**Surface energy and minimum direct gap of films with (001) faces**

This table covers 15 films with (001) faces. Their surface energy and minimum direct gap were calculated with PBE using SIESTA 5.4.2.

| crystal | crystal structure | film | surface energy (J/m²) | minimum direct gap (eV) |
|---|---|---|---|---|
| Ba2SnO4(001) | I4/mmm | 19.9 Å | 0.59 | 2.2 |
| MgTiN2(001) | Pnma | 10.7 Å | 1.47 | 1.2 |
| BaSiN2(001) | Cmce | 7.7 Å | 1.35 | 2.0 |
| AlGaS3(001) | C2/m | 13.8 Å | 0.61 | 1.5 |
| HfNF(001) | P-1 | 5.3 Å | 1.21 | 2.3 |
| MgO(001) | rock salt | 8.5 Å | 1.01 | 3.7 |
| Mg2ZnO3(001) | Immm | 9.1 Å | 2.21 | 1.4 |
| Na4SnS4(001) | P-42_1c | 3.5 Å | 0.34 | 2.2 |
| SiO2(001) | P4_12_12 | 5.3 Å | 1.95 | 3.4 |
| YNbO4(001) | P2/c | 10.6 Å | 0.90 | 3.5 |
| Sr2ZrHfO6(001) | P2_1/c | 5.9 Å | 1.14 | 3.5 |
| TiS2(001) | Fd-3m | 4.8 Å | 0.39 | 0.9 |
| ZrTiO4(001) | P2/c | 7.6 Å | 1.03 | 2.5 |
| HfTiO4(001) | P2/c | 10.2 Å | 1.10 | 2.2 |
| YTaO4(001) | P2_1/c | 3.8 Å | 0.87 | 3.9 |

In this set the minimum direct gap is largest for YTaO4(001) (3.9 eV) and smallest for TiS2(001) (0.9 eV). In this set, the surface energy does not follow the minimum direct gap in any recognizable way.